Basal-plane phonon-limited resistivity at 300 K and Poisson's ratio for a set of crystals that contain molybdenum

The table lists the basal-plane phonon-limited resistivity at 300 K and Poisson's ratio of 15 crystals that contain molybdenum, calculated with r2SCAN in the unnamed plane-wave code.

| crystal | structure | basal-plane phonon-limited resistivity at 300 K (μΩ cm) | Poisson's ratio |
|---|---|---|---|
| ZrMoN2 | P-6m2 | 64.2 | 0.29 |
| NbMoN | P3m1 | 44.6 | 0.35 |
| Mo2GeC | P-6m2 | 32.5 | 0.25 |
| Mo2SiC | P-6m2 | 29.6 | 0.26 |
| Mo2AlC | P-6m2 | 21.4 | 0.27 |
| TiVMoC2 | R3m | 20.7 | 0.25 |
| Mo2SiP | P-6m2 | 18.6 | 0.25 |
| MoSi2 | I4/mmm | 16.4 | 0.15 |
| Mo2AsP | P-6m2 | 15.6 | 0.25 |
| VMoC | P3m1 | 14.1 | 0.25 |
| MoC | WC type | 7.8 | 0.22 |
| NbMo3 | P4/mmm | 4.5 | 0.31 |
| NbMo2 | I4/mmm | 4.3 | 0.31 |
| TaW2Mo | P4/mmm | 4.1 | 0.31 |
| TaMo2 | I4/mmm | 3.9 | 0.30 |

The highest Poisson's ratio in the table belongs to NbMoN (0.35), the lowest Poisson's ratio to MoSi2 (0.15). No clear relation between basal-plane phonon-limited resistivity at 300 K and Poisson's ratio is apparent in this table. For the crystals that contain niobium, 3 in number, the Poisson's ratio averages 0.32. The others average 0.25.